We calculated the maximum gap near the Fermi level and maximum atomic spin moment of 6 point defects in crystals that contain aluminium with PBEsol, using FLEUR. The values are collected below.

```
crystal    crystal structure                                                                defect  max. gap near the Fermi level (eV)  max. spin moment of an atom (μB)
AlCl3                      –                                                       16.7% Se, sheet                                 3.6                               0.6
ScAlGa2N4              P-42m                                                                 25% C                                 1.6                               0.4
LiAlO2                  R-3m                                          Al vacancy, cell of 27 atoms                                 6.2                               0.3
Al5GaN6                 P31m                                                               16.7% C                                 3.3                               0.3
LaAlO3                  R-3c                                            Pb-doped, cell of 40 atoms                                 3.9                               0.2
AlN                rock salt  N vacancy, +0.8% biaxial strain in the (111) plane, cell of 31 atoms                                 3.1                               0.0
```

Across the table the maximum atomic spin moment ranges from 0.0 μB for the N vacancy in AlN to 0.6 μB for AlCl3 with 16.7% Se. We see no clear link between the maximum gap near the Fermi level and the maximum atomic spin moment among these crystals.